### Work function and density of states near the Fermi level computed for a set of films that contain nitrogen

We report the work function and density of states near the Fermi level of 16 films that contain nitrogen. All values were computed with AM05 in SIESTA. Before computing these properties, we relaxed each structure with PBEsol.

```
crystal,crystal structure,film,work function (eV),DOS within 0.2 eV of the Fermi level (states/eV per atom)
Zr4SN4O(001),–,"8 Å, S at the surface",4.50,0.1
Zr4SeN4O(001),–,"8 Å, Se at the surface",4.43,0.1
ScN(110),rock salt,7.9 Å,2.68,0.1
Hf3C2N(010),Immm,6.8 Å,2.99,0.2
AlWN2(11-20),P3m1,4.5 Å,3.27,0.2
TiN(001),rock salt,12.6 Å,2.75,0.3
Zr2NbC2N(10-10),P-3m1,11.2 Å,3.22,0.4
ZrN(110),rock salt,8.1 Å,2.18,0.5
HfTi2N3(10-10),P-3m1,5.3 Å,3.68,0.5
TaN(10-10),NiAs type,5.1 Å,3.26,0.5
ZrNbN2(11-20),P-6m2,9.1 Å,3.22,0.6
TiMoN2(10-10),P-3m1,4.9 Å,3.97,0.6
TiNbN2(10-10),P-3m1,5.0 Å,3.62,0.6
Ti2N(100),I4_1/amd,8.2 Å,2.72,0.6
Zr2AlN(10-10),P6_3/mmc,8.4 Å,3.30,0.7
HfTiN(100),Pmn2_1,4.7 Å,2.92,1.0
```

The work function spans from 2.18 eV for ZrN(110) to 4.50 eV for Zr4SN4O(001). The table gives no clear link between the density of states near the Fermi level and the work function.